Worked example: band gaps of crystals that contain gallium

For this exercise we calculated the band gaps of 8 crystals that contain gallium with PBE+D2, using ABINIT, and collected the results in the table. Each crystal structure was first relaxed with PBEsol, and the calculations started from these geometries. Mind that the mean atomic mass was not calculated in the same sense as the other columns: it is fixed by the chemical formula.

```
crystal	structure	band gap (eV)	mean atomic mass (u)
YGa2InO6	R3	2.479	43.9
Al2GaInO6	R3	3.156	33.5
YAlGaInO6	R3	3.079	39.6
AlGaO3	R3c	3.983	28.9
GaAlAs2	R3m	0.873	61.6
AlGa2N3	P6_3mc	2.567	34.7
Al2Ga3As3P2	Cm	0.995	55.0
Ga2TeSeS	Cc	1.024	75.6
```

The band gap is largest for AlGaO3, at 3.983 eV, and smallest for GaAlAs2, at 0.873 eV. In most cases, the crystal with the higher mean atomic mass has the smaller band gap. A counterexample is found in YAlGaInO6 and AlGa2N3: 39.6 u against 34.7 u in mean atomic mass, so YAlGaInO6 has the higher mean atomic mass, but 3.079 eV against 2.567 eV in band gap, so its band gap is larger. Among the crystals that contain oxygen, 4 in number, the band gap averages 3.174 eV. The other crystals average 1.365 eV.